# Results for crystals of space group I4/mcm: mean nearest-neighbour distance and bulk modulus

The table below lists the mean nearest-neighbour distance and bulk modulus of 7 crystals of space group I4/mcm, as they were calculated with r2SCAN in the unnamed plane-wave code. The mean atomic mass was derived from the formula of each crystal rather than from the calculations.

```
crystal  mean nearest-neighbour distance (Å)  bulk modulus (GPa)  mean atomic mass (u)
Ta2Pt                                  2.688               250.8                 185.7
Al2Pt                                  2.623               145.8                  83.0
Tl2Pt                                  2.911                75.1                 201.3
CoMo2                                  2.478               279.7                  83.6
PtPb2                                  2.975                83.7                 203.2
NaGaTe2                                2.845                24.1                  87.0
In2Ni                                  2.707                76.8                  96.1
```

The mean atomic mass and the mean nearest-neighbour distance went largely together: a higher mean atomic mass usually came with a larger mean nearest-neighbour distance. One exception was Ta2Pt: its mean atomic mass was higher than that of NaGaTe2 (185.7 u against 87.0 u), yet its mean nearest-neighbour distance, 2.688 Å, was smaller than the 2.845 Å of NaGaTe2. Among the crystals of the table, PtPb2 had the largest mean nearest-neighbour distance, at 2.975 Å, and CoMo2 the smallest, at 2.478 Å.